**Volume per atom and density in a set of crystals that contain niobium**

Here we look at 11 crystals that contain niobium. Their volume per atom and density were calculated with PBEsol in GPAW 26.7.0 and are given in the table. The mean atomic mass simply follows from each formula and does not come from the calculations.

```
crystal        structure  volume per atom (Å³)  mean atomic mass (u)  density (g/cm³)
Hf2TaNbGe4          Pmmm                17.303                115.17             11.1
Nb5Mo3               R32                16.967                 94.05              9.2
Ba3SrNb2O9      P6_3/mmc                16.318                 55.29              5.6
TiNbV2O8            Cmm2                10.436                 30.89              4.9
TiNbSiGe            Pmm2                15.423                 60.37              6.5
NbVAs2Cl2           P2/m                19.036                 60.77              5.3
NbRu3         Cu3Au type                14.243                 99.03             11.5
BaSrZrNbO6         F-43m                13.757                 50.51              6.1
NbAu           CsCl type                17.564                144.94             13.7
Hf3Nb3Al6C10       P-3m1                11.436                 49.83              7.2
YNb              WC type                22.494                 90.91              6.7
```

NbAu has the highest density here, 13.7 g/cm³, while TiNbV2O8 has the lowest density, 4.9 g/cm³. The density and the mean atomic mass mostly rise together here.

Not every pair fits. Hf3Nb3Al6C10 has a density of 7.2 g/cm³ and NbVAs2Cl2 one of 5.3 g/cm³, so the density of Hf3Nb3Al6C10 is higher, but the mean atomic mass of Hf3Nb3Al6C10 is lower: 49.83 u, compared with 60.77 u for NbVAs2Cl2. Because density equals the mean atomic mass over the volume per atom, a crystal with heavier atoms can still be the less dense one if those atoms take up enough room. This is what happens for NbVAs2Cl2, with a volume per atom of 19.036 Å³ against 11.436 Å³ for Hf3Nb3Al6C10. The 3 crystals that contain oxygen have a mean density of 5.5 g/cm³, the others one of 8.9 g/cm³.

It is worth keeping in mind that such calculations cannot tell us whether each of these crystals can be made, and a few exist only on paper.